Table of effective electron mass and band gap for crystals that contain oxygen

The table below lists effective electron mass and band gap for 9 crystals that contain oxygen. All values were calculated with PBEsol in FLEUR. The structures were not relaxed with the method used here. That step was done with r2SCAN.

```
crystal           structure  electron mass (mₑ)  band gap (eV)
NaTlO2                 R-3m                0.23           0.66
ZnCdRh4O8             F-43m                0.87           0.66
Ti2SiGeO8              Immm                0.67           1.14
MgZnIn4O8             F-43m                0.21           1.58
BaTiO3     cubic perovskite                0.58           1.77
ScIn3O6                  R3                0.27           2.14
AlInO3             P6_3/mmc                0.27           2.28
Mg5Zn2O7               C2/m                0.31           2.95
BeO                P4_2/mnm                0.58           7.07
```

ZnCdRh4O8 comes out with the largest effective electron mass, 0.87 mₑ. At the other end is MgZnIn4O8, with 0.21 mₑ. In this set, the band gap doesn't follow the effective electron mass in any clear direction. The mean effective electron mass is 0.25 mₑ for the 3 crystals that contain indium. It is 0.54 mₑ for all others.